Data on formation energy, mean nearest-neighbour distance and density for crystals of space group I-4m2

Values of formation energy, mean nearest-neighbour distance and density are given for 18 crystals of space group I-4m2. All were calculated with MACE-MPA-0 in MACE.

```
crystal     formation energy (eV/atom)  mean nearest-neighbour distance (Å)  density (g/cm³)
Ga3BiAs2                        -0.197                                2.551              5.9
Ge4TeSeS2                       -0.151                                2.724              5.2
MnNiSb                          -0.234                                2.564              7.5
HfTiSe4                         -1.040                                2.574              5.9
Zn3SeS2                         -0.776                                2.388              4.4
Sn4Pb                            0.075                                2.877              6.1
YScIn2N4                        -0.755                                2.289              6.6
YNbO4                           -3.167                                2.045              4.4
HfNbGe2O8                       -2.462                                1.826              6.4
SnBi2Te2S2                      -0.151                                2.934              6.6
Sc2GaInN4                       -0.862                                2.183              6.0
SiGeO4                          -2.204                                1.805              4.6
SnBiO4                          -1.417                                2.118              6.8
Li2TiPbO4                       -2.109                                2.098              5.4
SiGe5                            0.007                                2.445              4.8
FeNiB2                          -0.287                                1.944              7.3
Ga3AsP2                         -0.401                                2.407              4.4
Ga3SbAs2                        -0.265                                2.534              5.2
```

YNbO4 has the lowest formation energy in the table, at -3.167 eV/atom. The highest formation energy, 0.075 eV/atom, is found for Sn4Pb. The table shows a tendency for the mean nearest-neighbour distance to be larger in crystals whose formation energy is higher. Against the trend, FeNiB2, although its formation energy (-0.287 eV/atom) is higher than that of HfTiSe4 (-1.040 eV/atom), has a mean nearest-neighbour distance of 1.944 Å, which is smaller than the 2.574 Å of HfTiSe4. Likewise, SiGe5 has a higher formation energy than MnNiSb (0.007 eV/atom and -0.234 eV/atom), but a smaller mean nearest-neighbour distance (2.445 Å and 2.564 Å).